Here are 15 crystals that contain oxygen. The columns show net spin moments per atom. These are calculated values. The method is r2SCAN, and the program is VASP. The crystal structures were relaxed beforehand with PBE+U. The mean atomic mass is known from the formula alone. The calculations do not produce it.

| crystal | net moment per atom (μB) | mean atomic mass (u) |
|---|---|---|
| Fe4B3C3O15 (R3) | 0.03 | 21.27 |
| Zn2CoW2O8 (C2/c) | 0.08 | 52.72 |
| Cr7PbO12 (R-3) | 1.00 | 38.16 |
| MnAl3GaO7 (Cmme) | 0.42 | 26.47 |
| Mn4GaHgO7 (P6_3/mmc) | 1.46 | 46.31 |
| Ba2VAuO6 (I4/mmm) | 0.01 | 61.86 |
| Li5CoO4 (Aea2) | 0.40 | 15.76 |
| LiCoPO4 (Pnma) | 0.00 | 22.98 |
| NaLi3Ni4O8 (C2/m) | 0.25 | 25.41 |
| Ba3ScFeO6 (R-3c) | 0.00 | 55.34 |
| Li3FeO3 (Pnma) | 0.00 | 17.81 |
| Mg4Co2O7 (Cmc2_1) | 0.00 | 25.16 |
| Ba2CrGaO5 (Imma) | 0.00 | 52.93 |
| V4Fe3AgO12 (R-3) | 0.76 | 33.56 |
| V2Tl3BiO8 (P-3m1) | 0.00 | 75.14 |

Sort the crystals by mean atomic mass. The net spin moment per atom then shows no clear order.